For 13 crystals with the Heusler structure, the table gives the maximum atomic spin moment, density of states near the Fermi level and degree of spin polarisation near the Fermi level, as calculated with r2SCAN in the unnamed plane-wave code.

```
crystal	max. spin moment of an atom (μB)	DOS within 0.2 eV of the Fermi level (states/eV per atom)	degree of spin polarisation (%)
MnRu2Ge	3.26	0.604	89.58
TmInAg2	1.55	2.335	83.31
TmInCu2	1.65	2.233	82.68
TmInAu2	1.57	2.313	81.29
SmLuIn2	5.71	2.270	78.54
TmLuIn2	1.48	2.407	76.58
CrGaCo2	1.65	0.611	67.20
TiAl2Co	0.83	0.783	53.89
TiAl2Ni	1.19	0.637	47.95
AlFeCo2	2.95	0.283	32.32
FeRu2Sn	3.35	0.462	19.44
VRuGe2	2.20	0.300	17.47
MnNi2Sb	3.86	0.492	14.70
```

Range of the density of states near the Fermi level: from 0.283 states/eV per atom for AlFeCo2 to 2.407 states/eV per atom for TmLuIn2. In most cases, the crystal with the higher density of states near the Fermi level also has the higher degree of spin polarisation near the Fermi level. An exception: the density of states near the Fermi level of TmLuIn2 is higher than that of MnRu2Ge (2.407 states/eV per atom against 0.604 states/eV per atom), but its degree of spin polarisation near the Fermi level is lower (76.58 % against 89.58 %). Of the crystals, 5 contain indium. Their mean density of states near the Fermi level is 2.312 states/eV per atom, against 0.521 states/eV per atom for the others. Down the group, the density of states near the Fermi level has no steady direction: TmInCu2 2.233 states/eV per atom, TmInAg2 2.335 states/eV per atom, TmInAu2 2.313 states/eV per atom.